**Calculation of volume per atom and minimum direct gap for crystals that contain indium**

The table lists the volume per atom and minimum direct gap of 17 crystals that contain indium, as calculated at the r2SCAN+D3(BJ)-ATM level with the unnamed code. The mean atomic mass is not a result of the calculations but follows directly from the chemical formula.

| crystal | structure | mean atomic mass (u) | volume per atom (Å³) | minimum direct gap (eV) |
|---|---|---|---|---|
| In3BiTe5Se | Cm | 127.04 | 30.9 | 0.526 |
| Al2GaInTeSe3 | Cm | 75.38 | 27.7 | 1.672 |
| GaInSe2 | R3m | 85.62 | 27.1 | 0.922 |
| InS | P6_3mc | 73.44 | 26.6 | 1.262 |
| Li2In2SeS3 | C2 | 52.33 | 23.3 | 2.534 |
| AlGaIn2AsP3 | Cm | 61.77 | 23.2 | 1.344 |
| Ga2InP3 | P6_3mc | 57.86 | 21.8 | 1.313 |
| CuInS2 | P-4m2 | 60.62 | 21.0 | 0.362 |
| InAuF4 | Cmmm | 64.63 | 16.8 | 0.308 |
| ScIn2Cu3O6 | C2/m | 46.77 | 13.3 | 1.419 |
| MgIn2SnO6 | P-6m2 | 46.86 | 12.5 | 0.710 |
| GaInO3 | Cmc2_1 | 46.51 | 12.4 | 2.320 |
| In2O3 | Fdd2 | 55.53 | 12.1 | 1.253 |
| InGaZnO4 | R3m | 44.85 | 11.6 | 1.789 |
| Sc7InN8 | C2/m | 33.85 | 11.5 | 0.831 |
| YV2InO8 | I-4 | 36.13 | 11.3 | 2.525 |
| Al3InO6 | R-3 | 29.18 | 9.5 | 4.653 |

Of all entries, In3BiTe5Se has the largest volume per atom and Al3InO6 the smallest, with 30.9 Å³ and 9.5 Å³ respectively. Crystals with a higher mean atomic mass tend to have a larger volume per atom as well.

InAuF4 goes against this: its mean atomic mass is higher than that of Li2In2SeS3 (64.63 u against 52.33 u), yet its volume per atom is smaller (16.8 Å³ against 23.3 Å³). For In2O3 relative to ScIn2Cu3O6, too, the tendency is not observed. With 55.53 u against 46.77 u, the mean atomic mass of In2O3 is higher, whereas its volume per atom of 12.1 Å³ is smaller than the value of 13.3 Å³ found for ScIn2Cu3O6. Averaged over the 4 crystals that contain selenium, the volume per atom is 27.2 Å³. For the remaining crystals, the average is 15.7 Å³.